For 7 crystals that contain lanthanum we have calculated the band gaps with LDA+U, using Quantum ESPRESSO, and the results are collected in the following table. All crystal structures were first relaxed with a different method, namely PBE, and then used in these calculations. Unlike the other columns, the mean atomic mass is not calculated but follows from the formula alone.

| crystal | structure | mean atomic mass (u) | band gap (eV) |
|---|---|---|---|
| La3Ge2N3O4 | I-4m2 | 55.67 | 0.24 |
| LaAgSO | P4/nmm | 73.71 | 1.17 |
| LaCuSO | P4/nmm | 62.63 | 2.05 |
| KLaTi2O6 | Amm2 | 36.97 | 2.38 |
| NaLaSO | P4/nmm | 52.49 | 2.93 |
| LiLaSO | P4/nmm | 48.48 | 3.00 |
| KLaHf2O6 | Amm2 | 63.10 | 3.50 |

One looks in vain here for a clear link between the band gap and the mean atomic mass. Of all the crystals in the table, KLaHf2O6 has the largest band gap, 3.50 eV, and La3Ge2N3O4 the smallest, 0.24 eV.